The table below lists the density, mean nearest-neighbour distance and Fermi velocity of 7 crystals of three elements, calculated with PBE in VASP. Keep in mind that the mean atomic mass comes straight from the formula, not from the calculations.

| crystal | structure | density (g/cm³) | mean nearest-neighbour distance (Å) | mean atomic mass (u) | mean Fermi velocity (×10⁵ m/s) |
|---|---|---|---|---|---|
| AuSbO2 | R-3m | 8.21 | 2.11 | 87.7 | 3.51 |
| Mn2NiAg | P4/mmm | 7.92 | 2.61 | 69.1 | 3.57 |
| GaAgSn | R3m | 7.47 | 2.85 | 98.8 | 10.05 |
| AuBiTe2 | P3m1 | 7.32 | 2.87 | 165.3 | 4.06 |
| ZrMoSi2 | Pmmm | 6.26 | 2.65 | 60.8 | 4.97 |
| Mn2TeSe | P-6m2 | 6.17 | 2.74 | 79.1 | 3.60 |
| LaMgGa | P-6m2 | 4.96 | 2.99 | 77.6 | 2.89 |

The density ranges from 4.96 g/cm³ for LaMgGa up to 8.21 g/cm³ for AuSbO2. As a rule, the mean nearest-neighbour distance goes down as the density goes up, though not in every case. GaAgSn and ZrMoSi2 go against this: GaAgSn has a density of 7.47 g/cm³ and ZrMoSi2 one of 6.26 g/cm³, but the mean nearest-neighbour distance is 2.85 Å for GaAgSn and 2.65 Å for ZrMoSi2, so that of GaAgSn is larger.